### Mean nearest-neighbour distance, density and formation energy across crystals that contain tin

What follows are the calculated mean nearest-neighbour distance, density and formation energy of 10 crystals that contain tin. The method was MACE-MPA-0, and the program was MACE. The mean atomic mass comes from the formula alone, not from the calculations.

```json
[
  {"crystal": "Si3SnO8 (P3m1)", "mean nearest-neighbour distance (Å)": 1.637, "mean atomic mass (u)": 27.6, "density (g/cm³)": 2.32, "formation energy (eV/atom)": -2.4997},
  {"crystal": "K2HgSnCl6 (P4/mmm)", "mean nearest-neighbour distance (Å)": 2.896, "mean atomic mass (u)": 61.0, "density (g/cm³)": 3.14, "formation energy (eV/atom)": -1.3542},
  {"crystal": "Ge5Sn (I-4m2)", "mean nearest-neighbour distance (Å)": 2.517, "mean atomic mass (u)": 80.3, "density (g/cm³)": 5.30, "formation energy (eV/atom)": 0.0329},
  {"crystal": "SiGe3Sn2N8 (C2)", "mean nearest-neighbour distance (Å)": 1.854, "mean atomic mass (u)": 42.5, "density (g/cm³)": 5.61, "formation energy (eV/atom)": -0.1093},
  {"crystal": "Zn2SnO3 (P6_3mc)", "mean nearest-neighbour distance (Å)": 2.052, "mean atomic mass (u)": 49.6, "density (g/cm³)": 5.73, "formation energy (eV/atom)": -1.3593},
  {"crystal": "Ge3SnO8 (Immm)", "mean nearest-neighbour distance (Å)": 1.922, "mean atomic mass (u)": 38.7, "density (g/cm³)": 6.15, "formation energy (eV/atom)": -1.7573},
  {"crystal": "In3Sn (Pmmn)", "mean nearest-neighbour distance (Å)": 3.321, "mean atomic mass (u)": 115.8, "density (g/cm³)": 6.99, "formation energy (eV/atom)": 0.0155},
  {"crystal": "YMn6Sn6 (P6/mmm)", "mean nearest-neighbour distance (Å)": 2.800, "mean atomic mass (u)": 87.0, "density (g/cm³)": 7.79, "formation energy (eV/atom)": -0.1830},
  {"crystal": "Ni6SiGeSn (P-6)", "mean nearest-neighbour distance (Å)": 2.334, "mean atomic mass (u)": 63.5, "density (g/cm³)": 8.26, "formation energy (eV/atom)": -0.3064},
  {"crystal": "Ru4GeSn (P-6m2)", "mean nearest-neighbour distance (Å)": 2.563, "mean atomic mass (u)": 99.3, "density (g/cm³)": 10.96, "formation energy (eV/atom)": 0.1784}
]
```

In most cases, the crystals with the larger mean nearest-neighbour distance also show the higher mean atomic mass. The tendency does not hold for K2HgSnCl6 and Ge5Sn. Of the two, K2HgSnCl6 has the larger mean nearest-neighbour distance, at 2.896 Å compared with 2.517 Å. But its mean atomic mass of 61.0 u is lower than the 80.3 u of Ge5Sn.